**Point defects in crystals that contain niobium: density of states near the Fermi level, distance to the site's neighbours and change in volume per atom**

For 10 point defects in crystals that contain niobium, density of states near the Fermi level, distance to the site's neighbours and change in volume per atom were computed at the PBE level with the unnamed plane-wave code, as listed below.

```
crystal     crystal structure                                                                defect  DOS within 0.4 eV of the Fermi level (states/eV per atom)  mean distance to neighbours (Å)  change in volume (%)
Nb5C2N3                    Cm                                            Ta-doped, cell of 30 atoms                                                      0.451                            2.239                   0.0
TaNb3C3                   R3m  Ti-doped, +1.5% biaxial strain in the (0001) plane, cell of 28 atoms                                                      0.450                            2.149                  −0.3
Ti6NbN7                  R-3m                                                               14.3% C                                                      0.422                            2.153                   0.9
Nb4PC2S                 P-6m2   N-doped, +2.4% biaxial strain in the (0001) plane, cell of 32 atoms                                                      0.419                            2.246                  −0.1
Nb2AlC               P6_3/mmc                                                                 25% B                                                      0.375                            2.224                   1.2
Nb2CN                    R-3m                                                                25% Ti                                                      0.357                            2.182                  −2.8
TiTa2NbC4                 R3m                                            Mg-doped, cell of 32 atoms                                                      0.310                            2.260                   0.6
HfTa2Nb2C5                R3m                                             B-doped, cell of 30 atoms                                                      0.305                            2.277                   0.5
NbAl10Mo                  R-3                                            Sn-doped, cell of 48 atoms                                                      0.236                            2.905                   1.1
Ta2NbN3                   P-6                                                              8.33% Bi                                                      0.148                            2.288                   1.8
```

- The density of states near the Fermi level is highest for Ta-doped Nb5C2N3 at 0.451 states/eV per atom and lowest for Ta2NbN3 with 8.33% Bi at 0.148 states/eV per atom.
- The density of states near the Fermi level and the distance to the site's neighbours tend to move in opposite directions across the table.
- Compare Ta-doped Nb5C2N3 with Ti6NbN7 with 14.3% C: density of states near the Fermi level 0.451 states/eV per atom and 0.422 states/eV per atom, distance to the site's neighbours 2.239 Å and 2.153 Å. Here the higher density of states near the Fermi level comes with the larger distance to the site's neighbours.
- Averaged over the 7 crystals that contain carbon, the density of states near the Fermi level is 0.381 states/eV per atom. The remaining entries average 0.269 states/eV per atom.